**Defect formation energy, outward shift of the neighbours and maximum shift of a host atom for point defects in crystals that contain tin**

We calculated the defect formation energy, outward shift of the neighbours and maximum shift of a host atom of 14 point defects in crystals that contain tin with PET-MAD-S 1.6, using UPET. The values are collected below.

```
crystal     crystal structure                                             defect  defect formation energy (eV)  mean outward shift of neighbours (Å)  max. shift of a host atom (Å)
MgAuSn           half-Heusler                       Mg vacancy, cell of 23 atoms                         1.918                                 0.021                          0.066
Si2GeSn                 P-4m2                       Si vacancy, cell of 31 atoms                         1.861                                -0.308                          0.465
SnPb              zinc blende                       Sn vacancy, cell of 31 atoms                         1.169                                -0.572                          0.572
InAg6Sn                P4/mmm                       In vacancy, cell of 31 atoms                         1.130                                -0.052                          0.094
Si3GeSn2C4                 Cm  Ge-on-Si antisite (site 2 of 3), cell of 30 atoms                         1.029                                 0.080                          0.239
LiMg14Sn                 Amm2         Mg vacancy (site 6 of 7), cell of 31 atoms                         0.869                                -0.031                          0.077
Ge5Sn3                   P3m1        Sn vacancy (next to 4 Sn), cell of 31 atoms                         0.733                                -0.504                          0.546
SiGeSn2                 P-4m2                Si-on-Ge antisite, cell of 32 atoms                         0.275                                -0.037                          0.037
Si5Ge2SnC4                 Cm         Si vacancy (site 2 of 5), cell of 23 atoms                         0.183                                -0.443                          1.823
Ag3Au3Sn2               P-6m2                       Au vacancy, cell of 23 atoms                         0.102                                -0.063                          0.190
Si4Ge5Sn                   Cm  Si-on-Ge antisite (site 4 of 5), cell of 30 atoms                         0.041                                -0.039                          0.040
SiGe6Sn                  P3m1                Ge-on-Si antisite, cell of 32 atoms                        -0.137                                 0.041                          0.050
Sn2SeS3                  Ima2                 S-on-Se antisite, cell of 24 atoms                        -0.183                                -0.017                          0.022
Mg2Sn2As3                 R3m  Mg-on-Sn antisite (6-fold site), cell of 28 atoms                        -1.252                                -0.042                          0.175
```

At the two ends of the outward shift of the neighbours range are the Ge-on-Si antisite in Si3GeSn2C4, with 0.080 Å, and the Sn vacancy in SnPb, with -0.572 Å. The outward shift of the neighbours mostly runs against the maximum shift of a host atom. A crystal whose maximum shift of a host atom is larger usually has a smaller outward shift of the neighbours. The Ge-on-Si antisite in Si3GeSn2C4 and the Si-on-Ge antisite in Si4Ge5Sn break the pattern. The Ge-on-Si antisite in Si3GeSn2C4 has the larger maximum shift of a host atom, 0.239 Å to 0.040 Å, but its outward shift of the neighbours is larger, 0.080 Å to -0.039 Å. The Mg vacancy in MgAuSn and the Si-on-Ge antisite in SiGeSn2 also go against the trend: the Mg vacancy in MgAuSn has the larger maximum shift of a host atom (0.066 Å against 0.037 Å), yet its outward shift of the neighbours is larger than that of the Si-on-Ge antisite in SiGeSn2 (0.021 Å against -0.037 Å).

Defect energies are given for neutral defects, with atoms exchanged with the pure elements.